The table lists 12 crystals that contain sulfur with their transverse speed of sound and formation energy, calculated with PBEsol in GPAW 26.7.0.

```
crystal      structure  transverse speed of sound (km/s)  formation energy (eV/atom)
ZnBeS2          P6_3mc                               3.6                       -0.92
MnS          NiAs type                               3.6                       -0.58
ZnGeCS            Pmm2                               3.5                        0.12
SrMgS2          P4/mmm                               3.5                       -1.67
Ge4SeS3          Pm-3m                               3.3                       -0.27
Na6SeS2         I4/mmm                               2.8                       -1.06
GaInS3              Cc                               2.1                       -0.61
Cd6SeS5           P31m                               1.9                       -0.63
ZnCd3TeSe2S       Amm2                               1.7                       -0.49
Cd4Te2SeS           Cm                               1.7                       -0.46
CuAgS             Cmcm                               1.6                       -0.10
Li3NbTe3S          R3m                               1.1                       -0.74
```

A mean transverse speed of sound of 1.5 km/s holds for the 3 crystals that contain tellurium, against 2.9 km/s for the rest. The formation energy and the transverse speed of sound vary here without a clear connection.